Using PET-OMAD-S in UPET 0.3.1, we calculate the mean nearest-neighbour distance, density and formation energy for each of 12 crystals of space group P4/mbm. The table shows the values.

```json
[
  {"crystal": "Ta3B2", "mean nearest-neighbour distance (Å)": 2.2313, "density (g/cm³)": 15.13, "formation energy (eV/atom)": -0.72},
  {"crystal": "Ta3Be2", "mean nearest-neighbour distance (Å)": 2.3569, "density (g/cm³)": 13.48, "formation energy (eV/atom)": -0.17},
  {"crystal": "Ta3Ga2", "mean nearest-neighbour distance (Å)": 2.5486, "density (g/cm³)": 13.99, "formation energy (eV/atom)": -0.33},
  {"crystal": "Zr3Ga2", "mean nearest-neighbour distance (Å)": 2.6915, "density (g/cm³)": 7.08, "formation energy (eV/atom)": -0.59},
  {"crystal": "Hf3Ge2", "mean nearest-neighbour distance (Å)": 2.6965, "density (g/cm³)": 12.31, "formation energy (eV/atom)": -0.77},
  {"crystal": "Li2Ge5", "mean nearest-neighbour distance (Å)": 2.7175, "density (g/cm³)": 5.48, "formation energy (eV/atom)": -0.12},
  {"crystal": "La2CdRh2", "mean nearest-neighbour distance (Å)": 2.8848, "density (g/cm³)": 8.78, "formation energy (eV/atom)": -0.64},
  {"crystal": "Li2Cd5", "mean nearest-neighbour distance (Å)": 2.9125, "density (g/cm³)": 6.87, "formation energy (eV/atom)": -0.13},
  {"crystal": "Ca2Au2Pb", "mean nearest-neighbour distance (Å)": 2.9432, "density (g/cm³)": 9.38, "formation energy (eV/atom)": -0.69},
  {"crystal": "Li2Sn5", "mean nearest-neighbour distance (Å)": 3.0123, "density (g/cm³)": 6.30, "formation energy (eV/atom)": -0.24},
  {"crystal": "Li2Pb5", "mean nearest-neighbour distance (Å)": 3.1404, "density (g/cm³)": 9.33, "formation energy (eV/atom)": -0.12},
  {"crystal": "Ca3Hg2", "mean nearest-neighbour distance (Å)": 3.1972, "density (g/cm³)": 5.95, "formation energy (eV/atom)": -0.52}
]
```

Of all entries, Ca3Hg2 shows the largest mean nearest-neighbour distance (3.1972 Å) and Ta3B2 the smallest mean nearest-neighbour distance (2.2313 Å). As a tendency, the table pairs a larger mean nearest-neighbour distance with a lower density. The tendency does not hold for Li2Pb5 and Li2Ge5. Although Li2Pb5 has the larger mean nearest-neighbour distance of the two, 3.1404 Å against 2.7175 Å, its density of 9.33 g/cm³ is higher than the 5.48 g/cm³ of Li2Ge5. Down the group, the mean nearest-neighbour distance grows step by step: Li2Ge5 2.7175 Å, Li2Sn5 3.0123 Å, Li2Pb5 3.1404 Å. Hf3Ge2 and Li2Ge5 have nearly the same mean nearest-neighbour distance (2.6965 Å and 2.7175 Å), but clearly different values of density: 12.31 g/cm³ and 5.48 g/cm³.